# Notes on crystals of space group Fm-3m that contain sulfur: density and lattice parameter a

The table lists 9 crystals of space group Fm-3m that contain sulfur with their density and lattice parameter a. All values were calculated with r2SCAN in VASP 6.6.1.

| crystal | density (g/cm³) | a (Å) |
|---|---|---|
| LaMgNi2S6 | 4.3 | 9.02 |
| CaLaNi2S6 | 4.4 | 9.06 |
| SrLaNi2S6 | 4.7 | 9.12 |
| BaLaNi2S6 | 5.0 | 9.19 |
| Mg3WS6 | 3.5 | 9.51 |
| ScTaPb2S6 | 5.9 | 9.77 |
| Ca6Ge2SO | 2.9 | 9.93 |
| WPb3S6 | 6.4 | 10.11 |
| Ba3WS6 | 4.5 | 10.51 |

The density spans a range from 2.9 g/cm³ for Ca6Ge2SO to 6.4 g/cm³ for WPb3S6. Knowing the density of a crystal in this table does not tell us much about its lattice parameter a.